## Calculated distance to the site's neighbours and change in volume per atom for point defects in crystals that contain carbon

The data set contains 18 point defects in crystals that contain carbon. For each, the distance to the site's neighbours and change in volume per atom were calculated with MACE-MPA-0+D3(BJ), using MACE 0.3.16.

```
crystal	crystal structure	defect	mean distance to neighbours (Å)	change in volume (%)
Cs4PdPtC4	P-3m1	8.33% Ba	3.71	-2.6
SnC	zinc blende	Al-doped, cell of 32 atoms	2.05	-1.9
TiC	zinc blende	6.25% N	2.00	-0.4
Si4SnC5	R3m	N-doped, cell of 30 atoms	1.96	-0.4
Si4GeC5	I-4m2	Ga-doped, cell of 50 atoms	2.01	0.0
K2CO3	C2/c	8.33% B	1.39	0.1
GeC	P3m1	B-doped, cell of 30 atoms	2.02	0.1
Na2CO3	C2/m	25% B	1.38	0.4
SiC	P6_3mc	Al-doped, cell of 48 atoms	1.97	0.7
Mg2C3	Pnnm	Y-doped, cell of 40 atoms	2.40	0.9
CsCSN	Pnma	B-doped, cell of 32 atoms	1.31	1.1
ZrSiC2	R3m	Ga-doped, cell of 28 atoms	2.21	1.2
LiAlC2O6	R-3	N-doped, cell of 40 atoms	1.28	1.2
HfSiC2	P3m1	Al-doped, cell of 32 atoms	2.10	1.3
LiC	Immm	P-doped, cell of 32 atoms	1.58	2.0
Na2PdC2	P-3m1	As-doped, cell of 30 atoms	1.71	3.7
TiSiC2	P3m1	16.7% Bi	2.26	4.8
Si2CO6	C2	25% Sb	2.00	7.7
```

In this table, the change in volume per atom and the distance to the site's neighbours show no clear relation. For the 4 crystals that contain oxygen, the distance to the site's neighbours averages 1.51 Å. The other crystals average 2.09 Å.